**Films with (11-20) faces compared by surface energy, band gap and electron affinity**

This table contains calculated values of surface energy, band gap and electron affinity for 16 films with (11-20) faces. All calculations were done in SIESTA 5.4.2 using PBE+D3(BJ).

| crystal | crystal structure | film | surface energy (J/m²) | band gap (eV) | electron affinity (eV) |
|---|---|---|---|---|---|
| Al2PN(11-20) | R3m | 8.6 Å | 0.8 | 0.7 | 4.18 |
| In2AsP(11-20) | R3m | 6.4 Å | 0.8 | 0.6 | 4.28 |
| CsRbH2(11-20) | R-3m | 6.6 Å | 0.3 | 1.9 | 0.73 |
| Li3As(11-20) | P6/mmm | 11.3 Å | 0.8 | 0.8 | 2.97 |
| Ag2BrCl(11-20) | R-3m | 5.9 Å | 0.6 | 0.9 | 4.53 |
| AlGaSbAs(11-20) | P3m1 | 4.2 Å | 0.6 | 1.6 | 3.60 |
| GaInSb2(11-20) | P3m1 | 8.9 Å | 0.5 | 1.0 | 3.61 |
| ZnSe(11-20) | wurtzite | 11.9 Å | 0.6 | 2.1 | 3.68 |
| MgSnN2(11-20) | R3m | 3.4 Å | 1.4 | 1.2 | 4.15 |
| MgCdSeS(11-20) | P3m1 | 16.7 Å | 0.6 | 2.2 | 4.02 |
| ZnCdTe2(11-20) | R3m | 4.5 Å | 0.4 | 2.4 | 2.96 |
| RbLaCl4(11-20) | R-3m | 7.6 Å | 0.3 | 3.8 | 2.80 |
| Cd2SeS(11-20) | P3m1 | 4.3 Å | 0.4 | 2.4 | 3.67 |
| CdSe(11-20) | wurtzite | 4.3 Å | 0.4 | 2.3 | 3.66 |
| ZnHgSeS(11-20) | P3m1 | 6.2 Å | 0.5 | 1.9 | 4.06 |
| HgCdTe2(11-20) | R3m | 4.6 Å | 0.4 | 1.9 | 3.24 |

For most crystals in the table, a higher surface energy corresponds to a larger electron affinity. The trend is broken by Li3As(11-20) and ZnHgSeS(11-20). With 0.8 J/m², Li3As(11-20) has a higher surface energy than ZnHgSeS(11-20) with 0.5 J/m², but the electron affinity of Li3As(11-20) (2.97 eV) is smaller than that of ZnHgSeS(11-20) (4.06 eV). With 4.53 eV, Ag2BrCl(11-20) has the largest electron affinity in the table, while CsRbH2(11-20) has the smallest, 0.73 eV.